On the maximum atomic spin moment and maximum gap near the Fermi level of point defects in crystals that contain bromine

For 9 point defects in crystals that contain bromine, the table gives the maximum atomic spin moment and maximum gap near the Fermi level as calculated with PBEsol in VASP. Before these calculations, the structures were relaxed with PBE.

```
crystal  crystal structure                                                                     defect  max. spin moment of an atom (μB)  max. gap near the Fermi level (eV)
CsK3Br4              Im-3m                                                                   6.25% Se                             0.477                                 2.8
NaBr             rock salt                                                 Te-doped, cell of 32 atoms                             0.396                                 2.7
K2PdBr4             P4/mmm                                                 Se-doped, cell of 28 atoms                             0.381                                 0.5
LiBr                I4/mmm          Te-doped, +2% biaxial strain in the (001) plane, cell of 32 atoms                             0.374                                 3.4
AuBr                  Fddd          Te-doped, +2% biaxial strain in the (110) plane, cell of 32 atoms                             0.366                                 1.4
CsBr                I4/mmm  H interstitial, −1.5% biaxial strain in the (001) plane, cell of 33 atoms                             0.331                                 2.2
CaPdBr6                R-3                                                 Ag-doped, cell of 32 atoms                             0.202                                 0.5
Na2BrCl               R-3m                                               Cl vacancy, cell of 27 atoms                             0.012                                 3.1
RbKIBr              P4/mmm                                                I vacancy, cell of 31 atoms                             0.009                                 3.2
```

Knowing the maximum atomic spin moment of a crystal here says little about its maximum gap near the Fermi level. Se-doped K2PdBr4 and Te-doped LiBr have nearly the same maximum atomic spin moment, 0.381 μB and 0.374 μB, but clearly different maximum gap near the Fermi level: 0.5 eV against 3.4 eV.